Using VASP with r2SCAN+rVV10, we computed the effective hole mass, minimum direct gap and effective electron mass for a set of 10 crystals that contain magnesium, listed in the table that follows. The geometries used here come from an earlier relaxation with r2SCAN.

```
crystal	structure	hole mass (mₑ)	minimum direct gap (eV)	electron mass (mₑ)
MgCdSiGeO6	R3	2.0	4.005	0.32
MgZnSi2As4	I-4	0.2	1.441	0.36
MgHg2Te3	I-4m2	0.1	0.452	0.05
MgPb2SeS2	I4/mmm	0.4	1.543	0.27
MgZnSe2	R3m	0.4	2.192	0.15
MgInBr3	Pnma	1.0	2.598	0.54
MgZnSeS	P3m1	0.5	2.327	0.21
CsMgI3	P6_3/mmc	1.0	3.776	0.58
Mg2TaN3	C2/m	0.5	1.895	0.41
Mg2SiGeO6	Cc	2.3	4.252	0.44
```

Mg2SiGeO6 stands out with the largest minimum direct gap in the table (4.252 eV), and MgHg2Te3 has the smallest minimum direct gap (0.452 eV). There is a general tendency for a larger effective hole mass to come with a larger minimum direct gap, with some exceptions. An exception to this trend shows up with MgZnSe2 and Mg2TaN3. Although MgZnSe2 has the larger minimum direct gap of the two (2.192 eV against 1.895 eV), its effective hole mass is smaller, at 0.4 mₑ against 0.5 mₑ. For the 3 entries that contain silicon, the mean minimum direct gap comes to 3.233 eV, while the remaining crystals average 2.112 eV.